Calculations with PET-OMAD-S in UPET supply the density, formation energy and volume per atom of the 10 crystals of space group I-4m2 that contain selenium gathered in the following table.

| crystal | density (g/cm³) | formation energy (eV/atom) | volume per atom (Å³) |
|---|---|---|---|
| Zn5Se4S | 5.163 | −0.699 | 21.7 |
| Hg5SeS4 | 7.731 | −0.189 | 26.0 |
| ZnPb4Se5 | 6.238 | −0.321 | 34.3 |
| Cd5SeS4 | 5.032 | −0.617 | 25.4 |
| Zn5SeS4 | 4.475 | −0.793 | 19.8 |
| Zn5Te3Se2 | 5.608 | −0.491 | 25.7 |
| Sc2GeSe4 | 4.997 | −1.222 | 22.7 |
| Mg2HgTe2Se | 5.174 | −0.700 | 31.2 |
| SnPb4Se5 | 7.006 | −0.292 | 31.8 |
| GeBiSbSe4 | 6.589 | −0.201 | 25.9 |

Broadly, the density and the formation energy move in the same direction: the higher the one, the higher the other, with some exceptions. For Mg2HgTe2Se, the density of 5.174 g/cm³ exceeds the 5.032 g/cm³ of Cd5SeS4, yet its formation energy is lower, −0.700 eV/atom against −0.617 eV/atom, contrary to the trend. Across the table, the density is highest for Hg5SeS4 (7.731 g/cm³) and lowest for Zn5SeS4 (4.475 g/cm³).